# Volume per atom and density across crystals of space group R-3m

The table lists the volume per atom and density of 9 crystals of space group R-3m, calculated with PBE in VASP. We obtain the mean atomic mass from the formula, not from the calculations.

| crystal | volume per atom (Å³) | density (g/cm³) | mean atomic mass (u) |
|---|---|---|---|
| BiAsTe2 | 30.1 | 7.4 | 134.8 |
| Sb2Te4O | 27.3 | 6.7 | 110.0 |
| In3P2 | 23.1 | 5.8 | 81.3 |
| TiSb2N3 | 14.3 | 6.4 | 55.6 |
| Be3TeSe2 | 18.4 | 4.7 | 52.1 |
| Be2Se3 | 17.6 | 4.8 | 51.0 |
| AlNi3 | 11.5 | 7.3 | 50.8 |
| ZrB3Se2 | 17.7 | 4.4 | 46.9 |
| Be3S5 | 13.7 | 2.8 | 23.4 |

Be3S5 shows the lowest density, 2.8 g/cm³, and BiAsTe2 the highest, 7.4 g/cm³. A higher density tends to go with a higher mean atomic mass. AlNi3 breaks the pattern relative to In3P2. Its density is higher (7.3 g/cm³ against 5.8 g/cm³), and still its mean atomic mass is lower (50.8 u against 81.3 u). The volume per atom explains the result. For In3P2 it is 23.1 Å³, for AlNi3 only 11.5 Å³. This difference more than makes up for the heavier atoms of In3P2, so In3P2 has the lower density. BiAsTe2 and AlNi3 match closely in density, 7.4 g/cm³ against 7.3 g/cm³, but not in mean atomic mass, 134.8 u against 50.8 u. Crystals that contain beryllium (3 of them) reach a mean density of 4.1 g/cm³, against 6.3 g/cm³ for the rest.